**Table of formation energy and net spin moment per atom for crystals of space group P-4m2**

For 14 crystals of space group P-4m2, the formation energy and net spin moment per atom were calculated with PBEsol, using GPAW, and are collected in the table.

```
crystal	formation energy (eV/atom)	net moment per atom (μB)
Fe2Co3Pd3	0.01	1.5
Mn2FeNi4Pd	0.02	1.5
Mn2NiCuSb2	0.00	1.4
MnFeCo3Ni3	-0.01	1.4
MnFe2Co2Ni7	-0.06	1.3
Fe2Co3Cu3	0.11	1.3
Mn3Co3Si2	-0.28	1.0
Y2MnFePb2	-0.14	1.0
Fe3Cu3Sb2	0.14	0.9
NbCo3Cu3Os	0.23	0.4
TaNbV2O8	-2.55	0.3
HfVO4	-2.76	0.2
Ti3NbO8	-2.87	0.1
Mn2CuAgSb2	0.21	0.0
```

In these data, the formation energy gives no clear indication of the net spin moment per atom.